### Films that contain carbon: calculated mean nearest-neighbour distance, work function and density of states near the Fermi level

Using the unnamed code with PBEsol, we calculated the mean nearest-neighbour distance, work function and density of states near the Fermi level of 15 films that contain carbon, and the results are collected in the table.

```json
[
  {"crystal": "Si7C(010)", "crystal structure": "Cm", "film": "7.3 Å", "mean nearest-neighbour distance (Å)": 2.094, "work function (eV)": 4.91, "DOS within 0.2 eV of the Fermi level (states/eV per atom)": 0.21},
  {"crystal": "HfTi2CN2(110)", "crystal structure": "I4/mmm", "film": "8.8 Å", "mean nearest-neighbour distance (Å)": 2.069, "work function (eV)": 3.08, "DOS within 0.2 eV of the Fermi level (states/eV per atom)": 0.30},
  {"crystal": "Si9C(11-20)", "crystal structure": "R3m", "film": "5.5 Å", "mean nearest-neighbour distance (Å)": 2.207, "work function (eV)": 5.01, "DOS within 0.2 eV of the Fermi level (states/eV per atom)": 0.33},
  {"crystal": "ScIn3C3(11-20)", "crystal structure": "P-6m2", "film": "9.5 Å", "mean nearest-neighbour distance (Å)": 2.149, "work function (eV)": 3.60, "DOS within 0.2 eV of the Fermi level (states/eV per atom)": 0.37},
  {"crystal": "W2CO(11-20)", "crystal structure": "P3m1", "film": "5.9 Å", "mean nearest-neighbour distance (Å)": 1.962, "work function (eV)": 4.31, "DOS within 0.2 eV of the Fermi level (states/eV per atom)": 0.40},
  {"crystal": "TiTaNb2C4(110)", "crystal structure": "P4mm", "film": "11.1 Å", "mean nearest-neighbour distance (Å)": 2.132, "work function (eV)": 3.75, "DOS within 0.2 eV of the Fermi level (states/eV per atom)": 0.40},
  {"crystal": "Zr3C2N(10-10)", "crystal structure": "P6_322", "film": "14.6 Å", "mean nearest-neighbour distance (Å)": 2.240, "work function (eV)": 3.32, "DOS within 0.2 eV of the Fermi level (states/eV per atom)": 0.41},
  {"crystal": "Ta10Si2C3S5(11-20)", "crystal structure": "–", "film": "8 Å, Si at the surface", "mean nearest-neighbour distance (Å)": 2.264, "work function (eV)": 4.64, "DOS within 0.2 eV of the Fermi level (states/eV per atom)": 0.52},
  {"crystal": "Ti2VCN2(11-20)", "crystal structure": "P3m1", "film": "5.9 Å", "mean nearest-neighbour distance (Å)": 1.963, "work function (eV)": 3.76, "DOS within 0.2 eV of the Fermi level (states/eV per atom)": 0.55},
  {"crystal": "Hf2CN(10-10)", "crystal structure": "P-3m1", "film": "8.2 Å", "mean nearest-neighbour distance (Å)": 2.215, "work function (eV)": 3.44, "DOS within 0.2 eV of the Fermi level (states/eV per atom)": 0.60},
  {"crystal": "TiCrCN(11-20)", "crystal structure": "R3m", "film": "4.4 Å", "mean nearest-neighbour distance (Å)": 1.944, "work function (eV)": 4.17, "DOS within 0.2 eV of the Fermi level (states/eV per atom)": 0.61},
  {"crystal": "Ti2CN(10-10)", "crystal structure": "R-3m", "film": "5.2 Å", "mean nearest-neighbour distance (Å)": 1.944, "work function (eV)": 3.99, "DOS within 0.2 eV of the Fermi level (states/eV per atom)": 0.64},
  {"crystal": "Ta2C(10-10)", "crystal structure": "–", "film": "8 Å, Ta at the surface", "mean nearest-neighbour distance (Å)": 2.135, "work function (eV)": 3.76, "DOS within 0.2 eV of the Fermi level (states/eV per atom)": 0.82},
  {"crystal": "V2AlC(10-10)", "crystal structure": "P6_3/mmc", "film": "7.5 Å", "mean nearest-neighbour distance (Å)": 2.141, "work function (eV)": 4.03, "DOS within 0.2 eV of the Fermi level (states/eV per atom)": 0.89},
  {"crystal": "Mo2C(10-10)", "crystal structure": "P-31m", "film": "4.5 Å", "mean nearest-neighbour distance (Å)": 2.054, "work function (eV)": 4.29, "DOS within 0.2 eV of the Fermi level (states/eV per atom)": 1.05}
]
```

Among all entries, Mo2C(10-10) shows the highest density of states near the Fermi level (1.05 states/eV per atom) and Si7C(010) the lowest (0.21 states/eV per atom). Between mean nearest-neighbour distance and density of states near the Fermi level, the table shows no evident link. Close in mean nearest-neighbour distance, at 2.132 Å and 2.141 Å, the crystals TiTaNb2C4(110) and V2AlC(10-10) still differ markedly in density of states near the Fermi level, with 0.40 states/eV per atom and 0.89 states/eV per atom.